### C-axis phonon-limited resistivity at 300 K, Poisson's ratio, basal-plane Drude plasma energy and transverse speed of sound for a set of crystals of space group P-3m1

For 11 crystals of space group P-3m1, the c-axis phonon-limited resistivity at 300 K, Poisson's ratio, basal-plane Drude plasma energy and transverse speed of sound were calculated with PBEsol, using the unnamed plane-wave code, and the results are collected in the following table.

| crystal | c-axis phonon-limited resistivity at 300 K (μΩ cm) | Poisson's ratio | basal-plane Drude plasma energy (eV) | transverse speed of sound (km/s) |
|---|---|---|---|---|
| InAuPd2 | 8.41 | 0.3965 | 6.00 | 1.576 |
| AgPdSn2 | 16.49 | 0.3825 | 7.51 | 1.628 |
| TaMo2 | 4.25 | 0.3181 | 7.57 | 2.873 |
| Ir3Si2 | 5.14 | 0.3150 | 6.66 | 2.743 |
| Zr2HfN3 | 12.79 | 0.2491 | 8.46 | 4.150 |
| Zr2TiN3 | 15.09 | 0.2443 | 7.13 | 4.952 |
| Ta2NbC3 | 17.41 | 0.2235 | 7.58 | 4.289 |
| TiNb2C3 | 17.23 | 0.2135 | 6.11 | 5.522 |
| HfTi2C3 | 12.99 | 0.2112 | 3.51 | 4.787 |
| Hf2TiC3 | 13.60 | 0.2042 | 3.53 | 4.172 |
| Ti3C2N | 15.18 | 0.1993 | 5.42 | 6.357 |

The transverse speed of sound and the Poisson's ratio are seen to move in opposite directions in most cases, so that crystals with a higher transverse speed of sound tend to show a lower Poisson's ratio. An exception to this is found in Zr2TiN3 and Hf2TiC3. The transverse speed of sound of Zr2TiN3 is higher (4.952 km/s against 4.172 km/s), yet its Poisson's ratio is higher, at 0.2443 compared with 0.2042.